**Table of volume per atom and formation energy for crystals that contain silicon**

For 13 crystals that contain silicon, the table gives the volume per atom and formation energy as calculated with optB88-vdW in CP2K 2026.2.

```
crystal	structure	volume per atom (Å³)	formation energy (eV/atom)
Si2SnN4	P2_1/m	12.556	-0.6145
RuSi	CsCl type	12.851	-0.4102
TiMoSi2	Pmc2_1	14.634	-0.3588
Ti3W2Si3	P6_3/mcm	15.342	-0.4673
PdPtSi2	P2_1/m	15.522	-0.4846
TiSiGe	Fdd2	15.524	-0.3272
Ta3Nb2Si4C	Imm2	15.896	-0.0876
NbSi	Cmmm	16.168	-0.2125
Si7C	P-43m	17.502	0.1732
SiS2	P6_3/mmc	18.381	-0.2135
Si7Sn	P-43m	22.123	0.0940
SiGe	wurtzite	22.166	0.0648
CaSi2	I4/mmm	24.080	0.0090
```

The highest formation energy belongs to Si7C at 0.1732 eV/atom, the lowest formation energy to Si2SnN4 at -0.6145 eV/atom. Where the formation energy is higher, the volume per atom is usually larger too. Si7C and CaSi2 are an exception. With 0.1732 eV/atom against 0.0090 eV/atom, Si7C has the higher formation energy, yet its volume per atom of 17.502 Å³ is smaller than the 24.080 Å³ of CaSi2. RuSi also deviates. Its formation energy of -0.4102 eV/atom is higher than the -0.4846 eV/atom of PdPtSi2, but its volume per atom of 12.851 Å³ is smaller than the 15.522 Å³ of PdPtSi2.